# Table: minimum direct gaps for crystals of four elements

The table below lists the minimum direct gaps of 16 crystals of four elements, which I calculated with TPSS in VASP. The crystal structures had been relaxed beforehand with a different method, r2SCAN. One column differs from the others: the mean atomic mass is given by the formula, not by the calculations.

```
crystal,structure,mean atomic mass (u),minimum direct gap (eV)
MgAg2SnTe4,I-42m,109,0.2
Cd2SnPb2S5,R3m,92,0.6
BaHf2PbO6,Pmm2,80,3.8
Rb2LuTlCl6,P4/mmm,76,1.8
Mg6Te4SeS,P3,64,2.3
MgAg2SnS4,I-42m,61,0.7
Y2MgP2Br2,R3m,61,1.4
AlGa5As2P4,Cm,54,1.5
HfAl2PbO6,P4/mmm,54,3.1
TaNb2SbO10,Pm,46,2.3
LaYSc2O6,P4/mmm,41,2.7
Li2ZrWO6,R3,38,3.4
Zr2TiGeO8,Cm,36,3.7
SrZrAl2O6,R32,33,3.7
Mg4SiSnO8,P3m1,27,3.2
Li14P2N6O3,P-3,12,4.1
```

I find the largest minimum direct gap for Li14P2N6O3, at 4.1 eV, and the smallest for MgAg2SnTe4, at 0.2 eV. On the whole, crystals with a higher mean atomic mass have a smaller minimum direct gap, though the rule is not strict. Not every pair fits. For BaHf2PbO6 and TaNb2SbO10 the mean atomic mass is 80 u and 46 u, the minimum direct gap 3.8 eV and 2.3 eV, so BaHf2PbO6 has the larger minimum direct gap in spite of its higher mean atomic mass. Splitting the table into the 9 crystals that contain oxygen and the rest, I find mean values of minimum direct gap of 3.3 eV and 1.2 eV.